# Computed change in volume per atom, distance to the site's neighbours and substitution energy of point defects in crystals that contain nickel

For 8 point defects in crystals that contain nickel I calculated the change in volume per atom, distance to the site's neighbours and substitution energy with PET-OMat-S, running the calculations in UPET. The results are in the table that follows.

```
crystal,crystal structure,defect,change in volume (%),mean distance to neighbours (Å),substitution energy (eV)
NiWP,P-62m,"C-doped, cell of 27 atoms",-1.9,2.05,2.563
NiPd5,P-3m1,"Li-doped, cell of 24 atoms",-0.8,2.76,-1.201
Ni3Sn2S2,R-3m,"Sb-doped, cell of 28 atoms",0.0,2.78,0.497
InNi3Bi,P-6m2,"Cd-doped, cell of 30 atoms",0.1,2.78,0.599
NiCu,WC type,"Pt-doped, cell of 36 atoms",1.4,2.57,-0.448
Ni,fcc,"Pd-doped, cell of 27 atoms",1.8,2.53,0.236
CoNiSi4,Pmmn,"Cu-doped, cell of 24 atoms",1.8,2.39,1.903
ScNi2,cubic Laves,"Ag-doped, cell of 24 atoms",2.8,2.54,1.074
```

The largest change in volume per atom in the table belongs to Ag-doped ScNi2, at 2.8 %, and the smallest to C-doped NiWP, at -1.9 %. In this table I see no clear relation between the change in volume per atom and the distance to the site's neighbours. All defects here are neutral. Their energies refer to atoms exchanged with the pure elements.